Computed density and volume per atom for crystals of space group P-6m2

This table gives calculated density and volume per atom for 10 crystals of space group P-6m2. The calculations used PBEsol and were run in VASP 6.6.1.

```
crystal     density (g/cm³)  volume per atom (Å³)
Al2Ni7Sn2             8.098                13.091
TaPt4Ge              18.269                15.663
Ta3Mn3Sn2            12.117                16.189
AlAu2Sn              11.050                20.272
Pd2BiSb              10.660                21.169
PdPtTe2              10.902                21.198
Al2GaInSe6            4.916                24.063
BaCuAs                6.329                24.119
In7Bi                 7.924                26.527
KZnSb                 4.058                30.857
```

Among these crystals, TaPt4Ge shows the highest density (18.269 g/cm³), while KZnSb shows the lowest (4.058 g/cm³). In most cases, a crystal with a higher density than another has the smaller volume per atom of the two. Against this tendency, the volume per atom of AlAu2Sn is larger than that of Al2Ni7Sn2, 20.272 Å³ as opposed to 13.091 Å³, even though AlAu2Sn has the higher density of the two (11.050 g/cm³ as opposed to 8.098 g/cm³). Despite occupying more volume per atom, AlAu2Sn is denser than Al2Ni7Sn2. Its mean atomic mass of 134.9 u, compared with 63.8 u for Al2Ni7Sn2, accounts for this, since density is mean atomic mass over volume per atom.